We calculate the density and volume per atom of 13 crystals that contain gallium with PBE in VASP 6.6.1, and the following table reports the results. The column of mean atomic masses follows from the formulas and owes nothing to the calculations.

| crystal | structure | density (g/cm³) | mean atomic mass (u) | volume per atom (Å³) |
|---|---|---|---|---|
| Al5Ga | P4/mmm | 2.39 | 34.1 | 23.68 |
| Ga2GeO5 | F-43m | 3.55 | 36.5 | 17.06 |
| Ga2H | rutile | 5.04 | 46.8 | 15.42 |
| Al5GaAs6 | C2 | 3.84 | 54.5 | 23.60 |
| Sc3Ga2As | P4/mmm | 5.03 | 58.2 | 19.20 |
| Ga2AsP | P3m1 | 4.57 | 61.3 | 22.27 |
| AlGa2As3 | P6_3mc | 4.58 | 65.2 | 23.62 |
| Ga3As2 | P-3m1 | 5.38 | 71.8 | 22.14 |
| GaAs3 | Pm-3n | 6.20 | 73.6 | 19.70 |
| AlGa2Sb3 | P4mm | 5.98 | 88.6 | 24.62 |
| GaSbTe2S | P3m1 | 4.88 | 95.7 | 32.56 |
| Ga3W | P4/mmm | 8.56 | 98.3 | 19.05 |
| GaSb2 | rutile | 5.87 | 104.4 | 29.55 |

Among these crystals, Ga3W has the highest density, 8.56 g/cm³, and Al5Ga the lowest, 2.39 g/cm³. A higher mean atomic mass tends to go with a higher density in this table. One exception concerns Ga2AsP and Ga2H: Ga2AsP has the higher mean atomic mass, 61.3 u compared with 46.8 u, but its density, 4.57 g/cm³, is lower than the 5.04 g/cm³ of Ga2H. The heavier atoms of Ga2AsP would by themselves make it denser than Ga2H. The room they take up reverses this: the volume per atom is 22.27 Å³ for Ga2AsP and 15.42 Å³ for Ga2H. A comparison of GaSbTe2S with Ga3As2 gives one more exception. The mean atomic mass is higher for GaSbTe2S (95.7 u) than for Ga3As2 (71.8 u), but the density is lower for GaSbTe2S (4.88 g/cm³) than for Ga3As2 (5.38 g/cm³). The lower density of GaSbTe2S compared with Ga3As2 comes from the space its atoms fill. With a volume per atom of 32.56 Å³ against 22.14 Å³, GaSbTe2S falls below Ga3As2 in density despite its heavier atoms.